### Calculated band gaps for crystals of three elements

This table holds the band gaps of 12 crystals of three elements, calculated with HSE06 in VASP 6.6.1. Before these calculations I had relaxed all crystal structures with r2SCAN. The mean atomic mass column comes straight from the formula, not from the calculations.

| crystal | mean atomic mass (u) | band gap (eV) |
|---|---|---|
| GaAlN2 (Pmn2_1) | 31.18 | 4.3 |
| ScGaO3 (P6_3/mmc) | 32.54 | 4.7 |
| Hg3SeS2 (Imm2) | 124.14 | 0.2 |
| ZrSnO4 (Cmmm) | 45.66 | 3.9 |
| Al2GaN3 (Cmc2_1) | 27.62 | 4.8 |
| Si3Ge3N8 (P31c) | 29.59 | 5.2 |
| GaAgTe2 (R3m) | 108.20 | 0.0 |
| Hg5Te4S (R3m) | 154.54 | 0.0 |
| Tl4SeS3 (Fmm2) | 124.08 | 1.1 |
| TiSnCl6 (Fm-3m) | 47.41 | 2.5 |
| K5Cd2As3 (I4/mmm) | 64.51 | 0.2 |
| CuSbS2 (R3m) | 62.36 | 0.0 |

Sorting by band gap roughly reverses the order by mean atomic mass, since larger band gaps tend to come with lower mean atomic masses. Tl4SeS3 and CuSbS2 go against this. Tl4SeS3 has the larger band gap of the two, 1.1 eV compared with 0.0 eV, but its mean atomic mass, 124.08 u, is higher than the 62.36 u of CuSbS2. Mean band gap: 4.8 eV for the 3 crystals that contain nitrogen, 1.4 eV for the others.